Reading a table of band gap and mean nearest-neighbour distance for single layers

Here we look at 9 single layers. For each one, the band gap and mean nearest-neighbour distance were computed with SCAN, using VASP, and the results are collected in the table.

| crystal | band gap (eV) | mean nearest-neighbour distance (Å) |
|---|---|---|
| CdCl2 | 4.6 | 2.6446 |
| MgGeSn2O4 | 2.8 | 2.0481 |
| MgGe2SnO4 | 2.8 | 2.0191 |
| SnCl2 | 2.7 | 2.8596 |
| ZnHgBr4 | 2.2 | 2.6519 |
| SnS2 | 1.9 | 2.5731 |
| ZrHfS6 | 1.4 | 2.3284 |
| Bi2Te2Se | 1.2 | 3.0235 |
| GeSe2 | 1.0 | 2.3817 |

The mean nearest-neighbour distance and the band gap do not follow each other in any clear way across these crystals. A close match in mean nearest-neighbour distance does not mean a close match in band gap. With 2.6446 Å and 2.6519 Å, CdCl2 and ZnHgBr4 are nearly equal in mean nearest-neighbour distance, yet their band gap is 4.6 eV and 2.2 eV.